Listed below are the Young's modulus and elastic constant C13 of 10 crystals of space group P-4m2, as calculated with PET-OMat-S in UPET 0.3.1. The mean atomic mass in the table is not a calculated result. It follows directly from the formula.

| crystal | mean atomic mass (u) | Young's modulus (GPa) | C13 (GPa) |
|---|---|---|---|
| FeNi3PtRu3 | 91.28 | 283.38 | 164.6 |
| AlPtW6 | 165.64 | 269.37 | 148.4 |
| Mg2Co3Ni3C2 | 42.55 | 210.17 | 103.2 |
| TaPt2Mo5 | 131.36 | 204.67 | 159.3 |
| TiV3Cr8 | 51.39 | 180.89 | 166.8 |
| NiPd2RuGe2 | 86.31 | 103.48 | 143.1 |
| YGaN2 | 46.66 | 94.75 | 98.0 |
| CdCo3O4 | 44.15 | 72.56 | 107.9 |
| Zn3CdSe4 | 78.05 | 61.96 | 42.9 |
| Hg2TeS | 140.21 | 35.74 | 35.4 |

- TiV3Cr8 has the highest elastic constant C13 of all entries (166.8 GPa), while Hg2TeS has the lowest (35.4 GPa).
- On the whole, a higher elastic constant C13 tends to come with a higher Young's modulus.
- An exception: TiV3Cr8 has an elastic constant C13 of 166.8 GPa and AlPtW6 one of 148.4 GPa, so the elastic constant C13 of TiV3Cr8 is higher. Even so, the Young's modulus of TiV3Cr8 (180.89 GPa) is lower than that of AlPtW6 (269.37 GPa).
- Among the entries, 3 crystals contain platinum. Their elastic constant C13 averages 157.4 GPa, and that of the other crystals 99.6 GPa.